Scope: 10 crystals that contain scandium. Quantities: band gap, formation energy and volume per atom. Method: revPBE, run in SIESTA. Mean atomic mass is derived from the formula, not from the calculations.

| crystal | band gap (eV) | formation energy (eV/atom) | volume per atom (Å³) | mean atomic mass (u) |
|---|---|---|---|---|
| ScGeSbTe4 (Cccm) | 0.00 | -0.38 | 32.331 | 107 |
| Sc3AlC (Pm-3m) | 0.00 | -0.65 | 18.683 | 35 |
| ScVMo2 (P2/m) | 0.00 | 0.13 | 16.568 | 72 |
| YScAlN3 (I4mm) | 0.49 | -1.45 | 12.197 | 34 |
| YScGaN3 (I4mm) | 0.55 | -1.17 | 12.697 | 41 |
| ScAlN2 (R-3m) | 0.84 | -1.54 | 10.133 | 25 |
| ScInN2 (P-4m2) | 1.25 | -0.81 | 15.739 | 47 |
| ScAlGaInO6 (Cm) | 2.57 | -2.33 | 12.504 | 35 |
| ScAlN2 (P3m1) | 3.17 | -1.53 | 12.755 | 25 |
| Li2ScAlO4 (P-3m1) | 3.42 | -2.54 | 11.700 | 19 |

Sorting by volume per atom shows a tendency: a larger volume per atom is usually paired with a higher formation energy. ScGeSbTe4 departs from the tendency relative to ScVMo2: a larger volume per atom (32.331 Å³ against 16.568 Å³) with a lower formation energy (-0.38 eV/atom against 0.13 eV/atom). Of all entries, ScVMo2 has the highest formation energy (0.13 eV/atom). The lowest belongs to Li2ScAlO4 (-2.54 eV/atom).